Calculated substitution energy, distance to the site's neighbours and change in volume per atom for manganese-doped crystals

Below are 11 manganese-doped crystals. For each one, the table gives substitution energy, distance to the site's neighbours and change in volume per atom. The values come from PBEsol calculations in the unnamed plane-wave code.

| crystal | crystal structure | defect | substitution energy (eV) | mean distance to neighbours (Å) | change in volume (%) |
|---|---|---|---|---|---|
| Ru | hcp | Mn-doped, cell of 36 atoms | 0.0 | 2.6341 | −0.55 |
| Cu2ZnSnSe4 | I-42m | Mn-doped, cell of 32 atoms | 0.3 | 2.4688 | 1.58 |
| VAlFe2 | Heusler | Mn-doped, cell of 32 atoms | 0.4 | 2.4407 | 0.27 |
| Sc2Au2GeSn | P-4m2 | Mn-doped, cell of 24 atoms | 2.9 | 2.6638 | −0.53 |
| Ti3Au | Pm-3n | Mn-doped, cell of 32 atoms | 0.3 | 2.8901 | −1.06 |
| InN | wurtzite | Mn-doped, cell of 36 atoms | 0.6 | 1.9206 | −1.52 |
| Ti6Ni16Ge7 | Fm-3m | Mn-doped, cell of 29 atoms | 1.7 | 2.9055 | −0.35 |
| Co | hcp | Mn-doped, cell of 36 atoms | 0.6 | 2.4693 | 0.30 |
| InNi3 | Cu3Au type | Mn-doped, cell of 32 atoms | 0.1 | 2.5081 | −1.83 |
| ZnTe | zinc blende | Mn-doped, cell of 32 atoms | 1.0 | 2.6609 | 0.43 |
| Ti3VAl2C2 | P3m1 | Mn-doped, cell of 32 atoms | 1.3 | 1.9963 | −1.64 |

The highest substitution energy in the table belongs to Mn-doped Sc2Au2GeSn. The lowest belongs to Mn-doped Ru. Knowing the substitution energy of a crystal here does not help to guess its distance to the site's neighbours. Defect energies are given for neutral defects, with atoms taken from or added to the pure elements.